This table gives the density of states near the Fermi level and Fermi velocity of 8 crystals that contain tin, as obtained from LDA calculations carried out in Elk 10.4.9. All structures were taken from an earlier relaxation with PBEsol. The column with the mean atomic mass contains no calculated values. These follow from the formula of each crystal.

| crystal | structure | DOS within 0.2 eV of the Fermi level (states/eV per atom) | mean Fermi velocity (×10⁵ m/s) | mean atomic mass (u) |
|---|---|---|---|---|
| HfSn | CsCl type | 1.32 | 3.73 | 148.6 |
| GeSn2Pb | P3m1 | 0.22 | 4.12 | 129.3 |
| GeSn2 | fluorite | 0.39 | 9.37 | 103.3 |
| LiMgAuSn | F-43m | 0.18 | 8.11 | 86.7 |
| LiMgPtSn | F-43m | 0.27 | 9.67 | 86.3 |
| SnC | rock salt | 0.43 | 6.72 | 65.4 |
| Si2Sn | antifluorite | 0.60 | 10.71 | 58.3 |
| Li2CuSn | F-43m | 0.26 | 10.01 | 49.0 |

Looking down the table, one sees that the mean atomic mass mostly runs opposite to the Fermi velocity: crystals with a higher Fermi velocity usually have a lower mean atomic mass. GeSn2 is an exception to this trend: its Fermi velocity is higher than that of SnC (9.37 ×10⁵ m/s against 6.72 ×10⁵ m/s), yet its mean atomic mass is higher (103.3 u against 65.4 u). Averaged over the 3 crystals that contain lithium, the Fermi velocity is 9.26 ×10⁵ m/s. For the others, the mean is 6.93 ×10⁵ m/s.